**Crystals of space group Cm that contain oxygen: longitudinal speed of sound and formation energy**

Values of longitudinal speed of sound and formation energy for 16 crystals of space group Cm that contain oxygen are given below. They were computed with SevenNet using SevenNet-l3i5. The mean atomic mass listed for each crystal follows directly from its formula.

| crystal | longitudinal speed of sound (km/s) | mean atomic mass (u) | formation energy (eV/atom) |
|---|---|---|---|
| Na4SiGeSO5 | 5.297 | 25.39 | -1.81 |
| ScAl2GaO6 | 6.934 | 26.46 | -2.76 |
| Mg2SiSnO6 | 5.963 | 29.14 | -2.28 |
| Mg4ZnCdO6 | 6.432 | 30.92 | -2.16 |
| LuAlGa2O6 | 6.053 | 43.74 | -2.56 |
| Zn4CdCuO6 | 5.162 | 44.46 | -1.15 |
| MgZn3Cd2O6 | 5.302 | 45.10 | -1.46 |
| MgZn4HgO6 | 5.051 | 48.53 | -1.39 |
| AlGaIn2S5O | 4.679 | 50.26 | -0.81 |
| Ba3PbS2O10 | 2.994 | 52.71 | -2.13 |
| MgZnCd4O6 | 4.896 | 52.94 | -1.35 |
| ZrHf2SnO8 | 5.846 | 57.91 | -2.99 |
| La4B2N3O2 | 5.489 | 59.21 | -1.85 |
| ZrHf3O8 | 5.751 | 62.89 | -3.50 |
| Zn2HgO3 | 4.192 | 63.22 | -0.95 |
| MgCd2Hg3O6 | 3.622 | 78.91 | -0.84 |

Formation energy and longitudinal speed of sound tend to move in opposite directions across the table. One exception: formation energy is -1.15 eV/atom for Zn4CdCuO6 and -2.13 eV/atom for Ba3PbS2O10, while longitudinal speed of sound is 5.162 km/s for Zn4CdCuO6 and 2.994 km/s for Ba3PbS2O10, so the longitudinal speed of sound of Zn4CdCuO6 is higher despite its higher formation energy. The 3 crystals that contain mercury have a mean formation energy of -1.06 eV/atom. For the others, the mean is -2.06 eV/atom.